Electron affinity, surface energy and band gap of films that contain calcium

Below are the calculated electron affinity, surface energy and band gap of 11 films that contain calcium. The calculations used PBEsol as implemented in GPAW.

```
crystal         crystal structure    film  electron affinity (eV)  surface energy (J/m²)  band gap (eV)
SrCaSbI(110)               P4/mmm  13.2 Å                    3.23                   0.27            0.3
Ca4SbAsO(100)                I4mm   9.1 Å                    2.43                   0.85            0.3
Ca3In2As4(001)               Pnnm   4.3 Å                    3.50                   0.77            0.9
Ca2BrN(11-20)                R-3m   3.7 Å                    1.84                   0.64            1.1
CaMgO2(10-10)                R-3m   5.5 Å                    2.27                   1.94            2.2
Ca3H2I4(100)               I4/mmm  13.4 Å                    3.65                   0.16            2.4
Ca2OsH6(111)                Fm-3m  16.5 Å                    1.24                   0.59            2.7
CaTiO3(100)                  Pnma  10.9 Å                    3.66                   1.08            2.8
CaBr2(001)                   Pnnm  10.8 Å                    2.08                   0.36            4.4
CaCdF4(100)                  C2/m   6.2 Å                    3.63                   0.40            4.4
CaF2(001)                    Pnma  10.4 Å                    1.13                   0.53            6.6
```

Within this set, there is no evident tendency linking band gap with surface energy. Averaged over the 3 crystals that contain oxygen, the surface energy is 1.29 J/m², while the remaining crystals average 0.47 J/m². Of all the entries, CaMgO2(10-10) reaches the highest surface energy and Ca3H2I4(100) the lowest, with 1.94 J/m² and 0.16 J/m² respectively.